**Volume per atom and density of crystals of space group P6/mmm that contain boron**

We calculate the volume per atom and density of 17 crystals of space group P6/mmm that contain boron with PBE in VASP 6.6.1, and the following table reports the results. Unlike the other columns, the mean atomic mass requires no calculation, since the formula determines it.

| crystal | mean atomic mass (u) | volume per atom (Å³) | density (g/cm³) |
|---|---|---|---|
| TiB2H2 | 14.3 | 7.9 | 3.0 |
| HfB5C2 | 32.1 | 8.6 | 6.2 |
| RuMoB4 | 40.0 | 8.7 | 7.6 |
| RuB4 | 28.9 | 8.9 | 5.4 |
| WB2 | 68.5 | 8.9 | 12.8 |
| GeB4P | 24.5 | 10.1 | 4.0 |
| Li3AgB5 | 20.3 | 10.5 | 3.2 |
| AgB2 | 43.2 | 10.7 | 6.7 |
| Ti2BN | 30.1 | 11.2 | 4.5 |
| ScB4 | 17.6 | 13.5 | 2.2 |
| NbAl2B3 | 29.9 | 14.6 | 3.4 |
| Al4B3Sb | 32.8 | 15.5 | 3.5 |
| HfB3 | 52.7 | 16.1 | 5.4 |
| Hf2B | 122.6 | 16.6 | 12.3 |
| AlB2Sb3 | 69.0 | 20.4 | 5.6 |
| Ca4YB4 | 32.5 | 23.2 | 2.3 |
| Sr3B2 | 56.9 | 28.4 | 3.3 |

Among these crystals, WB2 has the highest density, 12.8 g/cm³, and ScB4 the lowest, 2.2 g/cm³. The table shows a general tendency for the density to rise as the mean atomic mass rises. Sr3B2 and HfB5C2 depart from the trend. With a mean atomic mass of 56.9 u, Sr3B2 exceeds HfB5C2 (32.1 u), yet the density of Sr3B2, 3.3 g/cm³, is lower than that of HfB5C2, 6.2 g/cm³. What makes Sr3B2 less dense than HfB5C2, in spite of its heavier atoms, is the volume per atom. It amounts to 28.4 Å³ for Sr3B2 and to 8.6 Å³ for HfB5C2. If we separate the 3 crystals that contain hafnium from the rest, their mean density is 8.0 g/cm³, against 4.8 g/cm³ for the remainder. Volumes from PBE typically exceed measured ones by a small amount, which makes the densities slightly too low.